**Computed elastic constant C13 and lattice parameter c of crystals with the wurtzite structure**

This table lists the elastic constant C13 and lattice parameter c of 15 crystals with the wurtzite structure, as calculated with SevenNet-l3i5 in SevenNet. Mean atomic masses in the table follow from the formulas and are not results of the calculations.

| crystal | C13 (GPa) | c (Å) | mean atomic mass (u) |
|---|---|---|---|
| GePb | 31 | 7.564 | 139.9 |
| CdTe | 26 | 7.666 | 120.0 |
| InSb | 26 | 7.686 | 118.3 |
| HgS | 35 | 6.946 | 116.3 |
| CdSe | 32 | 7.180 | 95.7 |
| CuI | 28 | 7.040 | 95.2 |
| SiSn | 30 | 7.051 | 73.4 |
| CdS | 39 | 6.862 | 72.2 |
| CuBr | 36 | 6.606 | 71.7 |
| InN | 83 | 5.788 | 64.4 |
| SiGe | 40 | 6.485 | 50.4 |
| CuCl | 41 | 6.261 | 49.5 |
| GaN | 87 | 5.243 | 41.9 |
| SiC | 98 | 5.069 | 20.0 |
| BN | 123 | 4.222 | 12.4 |

The series CdS 39 GPa, CdSe 32 GPa, CdTe 26 GPa changes one element down a group, and each step lowers the elastic constant C13. Crystals with a larger lattice parameter c mostly have a lower elastic constant C13. Not every pair follows this. For GePb, the lattice parameter c is larger than for CuI (7.564 Å against 7.040 Å), but the elastic constant C13 is higher (31 GPa against 28 GPa). Of the crystals in the table, 3 contain nitrogen. Their mean elastic constant C13 is 98 GPa, while the remaining ones average 38 GPa.